**Calculated band gap, ionisation energy and electron affinity of sheets that contain sulfur**

Calculated values (PBE, PySCF 2.15.1) of the band gap, ionisation energy and electron affinity are listed for 10 sheets that contain sulfur. The crystal structures were relaxed beforehand with PBE+D3(BJ).

\begin{tabular}{lrrrr}
\hline
crystal & form & band gap (eV) & ionisation energy (eV) & electron affinity (eV) \\
\hline
SnS2 & 2 layers & 1.43 & 7.010 & 5.6 \\
HfS2 & 4 layers & 1.17 & 6.489 & 5.3 \\
Hf3SeS5 & single layer & 1.20 & 6.368 & 5.2 \\
In2SeS & 2 layers & 1.22 & 5.838 & 4.6 \\
WMoS4 & single layer & 1.81 & 5.821 & 4.0 \\
MoS2 & 2 layers & 1.20 & 5.335 & 4.1 \\
Mo2Se3S & 2 layers & 1.16 & 5.302 & 4.1 \\
WS2 & 2 layers & 1.39 & 5.123 & 3.7 \\
PtS2 & 4 layers & 0.40 & 5.099 & 4.7 \\
Au2WS4 & 2 layers & 0.92 & 4.963 & 4.0 \\
\hline
\end{tabular}

In most cases, the crystal with the higher ionisation energy also has the larger electron affinity. WMoS4 and PtS2 go against this. WMoS4 has the higher ionisation energy (5.821 eV against 5.099 eV), yet its electron affinity is smaller: 4.0 eV against 4.7 eV. Range of the electron affinity: from 3.7 eV for WS2 to 5.6 eV for SnS2.